The table below lists the mean nearest-neighbour distance, ionisation energy and band gap of 14 films with (010) faces, all calculated with PBEsol in GPAW.

| crystal | crystal structure | film | mean nearest-neighbour distance (Å) | ionisation energy (eV) | band gap (eV) |
|---|---|---|---|---|---|
| Zn2BeSeS2(010) | Imm2 | 5.6 Å | 2.178 | 5.686 | 2.11 |
| Ge2SeS(010) | Cm | 3.8 Å | 2.476 | 4.959 | 0.98 |
| In3Sb2As(010) | Imm2 | 13.5 Å | 2.694 | 4.599 | 0.33 |
| Zn3HgS4(010) | Cm | 3.9 Å | 2.268 | 6.179 | 2.55 |
| NaNO2(010) | Imm2 | 5.4 Å | 1.520 | 6.292 | 2.59 |
| Sn2Pb3S5(010) | C2/m | 5.8 Å | 2.603 | 4.313 | 1.31 |
| Al5InP6(010) | Cm | 17.6 Å | 2.368 | 5.637 | 1.05 |
| GaIn2Sb3(010) | Imm2 | 13.5 Å | 2.713 | 4.464 | 0.29 |
| AlGa2InS6(010) | Cm | 3.7 Å | 2.256 | 5.684 | 1.42 |
| Ge4Te2SeS(010) | Cm | 4.0 Å | 2.561 | 4.591 | 0.55 |
| GaAlAs2(010) | Pmc2_1 | 13.8 Å | 2.438 | 5.115 | 1.20 |
| AlGaS3(010) | Cm | 7.2 Å | 2.267 | 5.550 | 1.40 |
| ZnCd3Te4(010) | Cm | 4.5 Å | 2.646 | 5.571 | 2.38 |
| CaCl2(010) | Pnnm | 19.2 Å | 2.694 | 7.826 | 5.20 |

In this set, CaCl2(010) stands at the top in ionisation energy, with 7.826 eV, and Sn2Pb3S5(010) at the bottom, with 4.313 eV. The ionisation energy and the band gap tend to rise together: most crystals with a higher ionisation energy also have a larger band gap. A case that does not fit is that of Ge2SeS(010) and Sn2Pb3S5(010). The ionisation energy is 4.959 eV for Ge2SeS(010) and 4.313 eV for Sn2Pb3S5(010), and the band gap is 0.98 eV and 1.31 eV, so the crystal with the higher ionisation energy here has the smaller band gap.